**Calculated distance to the site's neighbours and maximum gap near the Fermi level for tin-doped crystals**

Below you'll find distance to the site's neighbours and maximum gap near the Fermi level for 8 tin-doped crystals. These are calculated values. I used VASP 6.6.1 with r2SCAN.

```
crystal   crystal structure                      defect  mean distance to neighbours (Å)  max. gap near the Fermi level (eV)
Ga3Sb2As              I-4m2  Sn-doped, cell of 30 atoms                            2.637                                 0.2
BPO4                    I-4  Sn-doped, cell of 48 atoms                            2.071                                 3.7
Sc4AlN5                I4/m  Sn-doped, cell of 30 atoms                            2.220                                 1.0
InAlSb2                 R3m  Sn-doped, cell of 28 atoms                            2.701                                 0.8
Na4HgP2                R-3m  Sn-doped, cell of 28 atoms                            2.655                                 0.5
Mg3Sb2                P-3m1  Sn-doped, cell of 30 atoms                            2.913                                 0.4
Al2SbAs                 R3m  Sn-doped, cell of 28 atoms                            2.611                                 0.6
CaV2O6                 C2/m  Sn-doped, cell of 27 atoms                            2.007                                 1.7
```

There is a rough inverse trend. A larger distance to the site's neighbours mostly comes with a smaller maximum gap near the Fermi level. It doesn't hold for every pair. Sn-doped InAlSb2 has a distance to the site's neighbours of 2.701 Å and Sn-doped Ga3Sb2As one of 2.637 Å. Still, the maximum gap near the Fermi level of Sn-doped InAlSb2 (0.8 eV) is larger than that of Sn-doped Ga3Sb2As (0.2 eV). The maximum gap near the Fermi level ranges from 0.2 eV for Sn-doped Ga3Sb2As to 3.7 eV for Sn-doped BPO4.